The following table gives calculated values of volume per atom, Fermi velocity and formation energy for 6 crystals of space group P-6m2 that contain palladium. The calculations were carried out in GPAW 26.7.0 at the PBEsol level.

```
crystal,volume per atom (Å³),mean Fermi velocity (×10⁵ m/s),formation energy (eV/atom)
CuPd2Sn,17.62,6.178,-0.139
CuPd2Sb,17.76,6.549,-0.093
InCuPd2,17.45,5.191,-0.053
CuPd2Bi,18.83,6.555,0.026
Co3Pd,11.69,3.016,0.084
Fe2CoPd,12.22,2.378,0.120
```

The volume per atom and the Fermi velocity broadly rise together: crystals whose volume per atom is larger usually also have a higher Fermi velocity. One pair that departs from this trend is Fe2CoPd and Co3Pd. Although the volume per atom of Fe2CoPd is larger (12.22 Å³ compared with 11.69 Å³), its Fermi velocity of 2.378 ×10⁵ m/s is lower than the 3.016 ×10⁵ m/s found for Co3Pd. The volume per atom spans a range from 11.69 Å³ for Co3Pd up to 18.83 Å³ for CuPd2Bi.